For 11 films with (001) faces, the electron affinity, ionisation energy and minimum direct gap given here were computed at the PBEsol level using Quantum ESPRESSO 7.5.

| crystal | crystal structure | film | electron affinity (eV) | ionisation energy (eV) | minimum direct gap (eV) |
|---|---|---|---|---|---|
| KF(001) | rock salt | 21.3 Å | 0.7 | 6.064 | 5.3 |
| CsCl(001) | rock salt | 3.5 Å | 1.2 | 5.700 | 4.5 |
| CsReO4(001) | I4_1/amd | 14.7 Å | 3.2 | 7.437 | 4.2 |
| NbInO4(001) | P2/c | 10.3 Å | 4.1 | 6.783 | 2.7 |
| AgAsO2(001) | C2 | 18.9 Å | 2.9 | 5.174 | 2.4 |
| ScGaN2(001) | Fd-3m | 4.4 Å | 2.7 | 4.220 | 1.9 |
| TaNO(001) | C2/m | 19.2 Å | 4.4 | 6.101 | 1.8 |
| Cd2P3I(001) | C2/c | 3.7 Å | 3.7 | 4.916 | 1.4 |
| Si(001) | C2/m | 11.0 Å, H-capped | 4.0 | 4.961 | 1.2 |
| PbO2(001) | rutile | 3.4 Å | 6.7 | 7.825 | 1.2 |
| SnO2(001) | Pa-3 | 7.7 Å | 6.4 | 7.256 | 0.8 |

Taken as a whole, the entries with a larger minimum direct gap show a smaller electron affinity in most cases. One departure concerns CsReO4(001) and ScGaN2(001). The minimum direct gap is 4.2 eV for CsReO4(001) and 1.9 eV for ScGaN2(001), while the electron affinity is 3.2 eV and 2.7 eV respectively, so the electron affinity of CsReO4(001) is larger despite the larger minimum direct gap.